Calculated density of states near the Fermi level, maximum atomic spin moment and degree of spin polarisation near the Fermi level of crystals with the Heusler structure

Values of density of states near the Fermi level, maximum atomic spin moment and degree of spin polarisation near the Fermi level for 9 crystals with the Heusler structure are given below. They were calculated with GPAW at the LDA level.

```
crystal  DOS within 0.2 eV of the Fermi level (states/eV per atom)  max. spin moment of an atom (μB)  degree of spin polarisation (%)
NbCo2Pt                                                      1.453                               0.1                            12.66
GaCo2Re                                                      1.750                               0.8                            22.55
MnAlPd2                                                      0.497                               3.5                            22.82
Co2ReSi                                                      1.676                               0.3                            27.32
MnGa2Co                                                      1.519                               1.2                            81.16
MnGaCo2                                                      0.513                               2.5                            83.70
MnRu2Sn                                                      0.718                               2.9                            91.31
CrGaCo2                                                      1.034                               1.4                            95.13
MnFe2Si                                                      1.019                               2.3                            95.42
```

Crystals with a higher density of states near the Fermi level mostly have a smaller maximum atomic spin moment. GaCo2Re and NbCo2Pt go against this tendency. GaCo2Re has the higher density of states near the Fermi level of the two (1.750 states/eV per atom against 1.453 states/eV per atom). Yet its maximum atomic spin moment is larger: 0.8 μB against 0.1 μB. Averaged over the 5 crystals that contain manganese, the density of states near the Fermi level is 0.853 states/eV per atom. Over the remaining crystals it is 1.478 states/eV per atom. Of all crystals listed, GaCo2Re has the highest density of states near the Fermi level (1.750 states/eV per atom) and MnAlPd2 the lowest (0.497 states/eV per atom).